## Computed effective electron mass and band gap of crystals that contain zirconium

Calculated effective electron mass and band gap are given here for 9 crystals that contain zirconium. The method is LAK, and the program is VASP. Relaxation of the structures was done separately, with r2SCAN. The column of mean atomic mass needs no calculation. The formula fixes it.

```
crystal      structure  electron mass (mₑ)  mean atomic mass (u)  band gap (eV)
ZrSi3O8           Immm               0.998                    25            3.9
LaYZr2O7          Imma               0.861                    47            4.1
Sr2ZrSnO6       P4/mbm               0.385                    48            4.0
La3YZr4O14        R-3m               0.940                    50            4.4
Zr2HfO6          P-3m1               1.004                    51            4.1
Sr2ZrHfO6         Pmm2               0.551                    54            4.3
Zr2HfS6          P-3m1               0.615                    61            0.4
Zr3TiCo4Sb4      P-43m               1.779                    87            1.2
ZrSnPb2Se6          Cm               0.669                   110            1.2
```

Sorting the table by the band gap does not bring the effective electron masses into any clear order. The effective electron mass is largest for Zr3TiCo4Sb4 (1.779 mₑ). It is smallest for Sr2ZrSnO6 (0.385 mₑ).